The table lists the net spin moment per atom and band gap of 9 crystals that contain vanadium, all calculated with LDA+U in VASP. The crystal structures had been relaxed with r2SCAN before these calculations.

```
crystal     structure  net moment per atom (μB)  band gap (eV)
HfVO4         P-42_1m                       0.2          0.603
TiVPb2O6       P4/mmm                       0.1          0.000
Nb3VO8           Cmmm                       0.3          0.000
Ca2TiVO6       P4/mmm                       0.1          0.000
CsVBr3       P6_3/mmc                       0.6          2.683
Cs2V2I3Br3      P-6m2                       0.6          2.686
CsVI3        P6_3/mmc                       0.6          2.667
HfVO4            R-3m                       0.2          0.000
V2WMoO10          P-4                       0.1          1.446
```

In general, the band gap is larger where the net spin moment per atom is larger, though not in every case. The tendency does not hold for Nb3VO8 and V2WMoO10. The net spin moment per atom of Nb3VO8 is larger (0.3 μB against 0.1 μB), but its band gap is smaller (0.000 eV against 1.446 eV). A mean band gap of 0.341 eV holds for the 6 crystals that contain oxygen, against 2.679 eV for the rest.